**Results for films with (100) faces: minimum direct gap and ionisation energy**

Calculations with revTPSS, carried out in VASP 6.6.1, provided the minimum direct gap and ionisation energy of the 10 films with (100) faces given in the table. Structural relaxation was carried out with PBE before the calculations reported here.

| crystal | crystal structure | film | minimum direct gap (eV) | ionisation energy (eV) |
|---|---|---|---|---|
| AlGa2Sb2As(100) | Imm2 | 8.6 Å | 0.550 | 4.727 |
| Al2SbAs(100) | P-4m2 | 19.1 Å | 1.161 | 4.955 |
| HfO2(100) | P4_2/nmc | 9.0 Å | 3.442 | 4.997 |
| AlInSbN3(100) | – | 10 Å, Sb at the surface | 1.869 | 5.067 |
| AlIn2N3(100) | – | 10 Å, In at the surface | 0.814 | 5.142 |
| ZrO2(100) | P4_2/nmc | 12.7 Å | 3.464 | 5.522 |
| BaSrZrHfO6(100) | I-4 | 8.8 Å | 3.885 | 5.745 |
| CsAuBr3(100) | I4/mmm | 15.9 Å | 1.155 | 6.257 |
| ZrTiO4(100) | P2_1 | 9.9 Å | 2.697 | 7.276 |
| GeSnO4(100) | Cmmm | 13.1 Å | 0.808 | 8.034 |

Of the crystals listed, BaSrZrHfO6(100) has the largest minimum direct gap (3.885 eV) and AlGa2Sb2As(100) the smallest minimum direct gap (0.550 eV). The ionisation energy does not follow the minimum direct gap in any clear way for these crystals. The 3 crystals that contain zirconium have a mean minimum direct gap of 3.349 eV, whereas the mean for the remaining crystals is 1.400 eV. Comparable values of the minimum direct gap are obtained for AlIn2N3(100) and GeSnO4(100) (0.814 eV and 0.808 eV). Their ionisation energies, however, are clearly different: 5.142 eV for AlIn2N3(100) and 8.034 eV for GeSnO4(100).